## Maximum shift of a host atom, gap between filled and empty levels and outward shift of the neighbours across a set of point defects in crystals that contain nitrogen

The table below lists the maximum shift of a host atom, gap between filled and empty levels and outward shift of the neighbours of 7 point defects in crystals that contain nitrogen, all calculated with r2SCAN in VASP.

| crystal | crystal structure | defect | max. shift of a host atom (Å) | gap between filled and empty levels (eV) | mean outward shift of neighbours (Å) |
|---|---|---|---|---|---|
| Sc4InN5 | R-3m | N vacancy (site 3 of 3), cell of 29 atoms | 0.12 | 0.0 | 0.05 |
| Sc3GaIn4N8 | P3m1 | In-on-Sc antisite (site 2 of 3), cell of 48 atoms | 0.13 | 1.1 | 0.06 |
| InAlN2 | P3m1 | In-on-Al antisite, cell of 36 atoms | 0.21 | 1.3 | 0.21 |
| ZnSnN2 | R3m | Zn vacancy, cell of 27 atoms | 0.23 | 0.0 | 0.18 |
| Al2Ga3InN6 | Pm | Ga vacancy (site 1 of 3), cell of 23 atoms | 0.25 | 0.3 | 0.22 |
| Li2MnN2 | P-3m1 | Mn vacancy, cell of 44 atoms | 0.25 | 0.1 | 0.15 |
| GaInN2 | R3m | N vacancy (next to 3 Ga and 1 In), cell of 27 atoms | 0.34 | 0.0 | 0.05 |

Within this set, the gap between filled and empty levels of a crystal gives little indication of its maximum shift of a host atom.